Table: densities of states near the Fermi level for crystals that contain oxygen

The table lists the densities of states near the Fermi level of 7 crystals that contain oxygen, as calculated with RPBE in GPAW 26.7.0. Before these calculations, each structure was relaxed with r2SCAN. The mean atomic mass is not a calculated result. It follows directly from the formula.

| crystal | mean atomic mass (u) | DOS within 0.2 eV of the Fermi level (states/eV per atom) |
|---|---|---|
| BaAl2PbO6 (P4/mmm) | 49.4 | 0.502 |
| SrNb2PbO6 (I-42m) | 57.7 | 0.339 |
| SrLaCuO4 (I4mm) | 50.6 | 0.272 |
| CuBiTeO (P4/nmm) | 104.0 | 0.078 |
| KCaNbWO6 (F-43m) | 45.2 | 0.237 |
| KNbCdWO6 (F-43m) | 52.4 | 0.288 |
| Al2SnPbO6 (R32) | 47.6 | 0.048 |

Look at the density of states near the Fermi level and mean atomic mass columns side by side. No clear trend appears in this set.